The table lists the band gap, volume per atom and density of 10 crystals that contain oxygen, which we calculate with r2SCAN+rVV10 in the unnamed plane-wave code.

```
crystal,structure,band gap (eV),volume per atom (Å³),density (g/cm³)
AgPbBrO,P4/nmm,0.68,26.42,6.457
YCuO2,P6_3/mmc,2.93,15.17,5.047
BaNi3O4,Cmmm,0.00,14.32,5.472
Zr4C3O,Cmmm,0.00,12.75,6.785
VSnO4,Cmmm,0.60,10.85,5.958
Li2VBiO6,R3,1.61,10.82,5.673
IrRu3O8,Immm,0.00,10.37,8.319
Mg2ZnO3,Immm,3.64,9.37,4.786
NiAsO4,I4_1md,0.00,9.16,5.973
NiO2,fluorite,0.00,8.36,6.006
```

A larger band gap largely goes together with a lower density, though not for every pair of crystals. AgPbBrO departs from this trend: its band gap is larger than that of BaNi3O4 (0.68 eV against 0.00 eV), yet its density is higher (6.457 g/cm³ against 5.472 g/cm³). Separating the 3 crystals that contain nickel from the rest gives mean values of band gap of 0.00 eV and 1.35 eV, respectively.